Crystals that contain molybdenum: Poisson's ratio and transverse speed of sound

The following table gives the calculated Poisson's ratio and transverse speed of sound for each of 9 crystals that contain molybdenum. All values were obtained with r2SCAN in VASP.

| crystal | structure | Poisson's ratio | transverse speed of sound (km/s) |
|---|---|---|---|
| Ni2Mo | Immm | 0.326 | 3.19 |
| WMo3 | Fm-3m | 0.294 | 3.30 |
| V2FeMo | Heusler | 0.291 | 3.80 |
| TaMo3C4 | Pm-3m | 0.275 | 4.26 |
| MoO3 | ReO3 type | 0.274 | 5.29 |
| NbMoN2 | P-6m2 | 0.264 | 4.77 |
| MoO3 | P4/nmm | 0.227 | 4.24 |
| ZrMoC2 | P4/mmm | 0.227 | 4.96 |
| MoB2 | P6_3/mmc | 0.185 | 5.86 |

- Of the crystals in the table, Ni2Mo has the highest Poisson's ratio, at 0.326, and MoB2 the lowest, at 0.185.
- In most cases, the crystals whose Poisson's ratio is higher are those whose transverse speed of sound is lower.
- The tendency does not hold in every case. Compare MoO3 (ReO3 type) and MoO3 (P4/nmm): the former has the higher Poisson's ratio (0.274 against 0.227), but its transverse speed of sound is higher (5.29 km/s against 4.24 km/s).